In this round I calculated mean nearest-neighbour distance, ionisation energy and minimum direct gap for 11 films that contain selenium using GPAW with PBE, and I list the values here.

| crystal | crystal structure | film | mean nearest-neighbour distance (Å) | ionisation energy (eV) | minimum direct gap (eV) |
|---|---|---|---|---|---|
| TeSe(100) | C2 | 11.0 Å | 2.52 | 5.40 | 0.84 |
| Pb6SeS5(100) | C2/m | 12.8 Å | 2.78 | 4.54 | 1.11 |
| Li2Ga2Se3S(11-20) | – | 8 Å, S at the surface | 2.34 | 5.77 | 1.41 |
| LiGaSe2(11-20) | R3m | 6.1 Å | 2.38 | 5.83 | 1.46 |
| ZrHfSe4(010) | P2_1/m | 4.0 Å | 2.54 | 5.98 | 1.57 |
| CsBSe3(001) | P2_1/c | 12.2 Å | 2.37 | 4.50 | 1.58 |
| Cd3SeS2(11-20) | P3m1 | 6.4 Å | 2.53 | 5.82 | 1.63 |
| LiInSe2(010) | Pna2_1 | 12.8 Å | 2.56 | 6.04 | 1.78 |
| BiSeI(010) | Pnma | 8.4 Å | 2.80 | 5.75 | 1.97 |
| Zn2SeS(11-20) | R3m | 3.9 Å | 2.31 | 5.98 | 2.61 |
| Li4SeS(11-20) | R-3m | 10.4 Å | 2.46 | 5.27 | 3.15 |

LiInSe2(010) comes out with the highest ionisation energy in the table, 6.04 eV, while the lowest ionisation energy, 4.50 eV, belongs to CsBSe3(001). In this table, the minimum direct gap and the ionisation energy show no clear connection.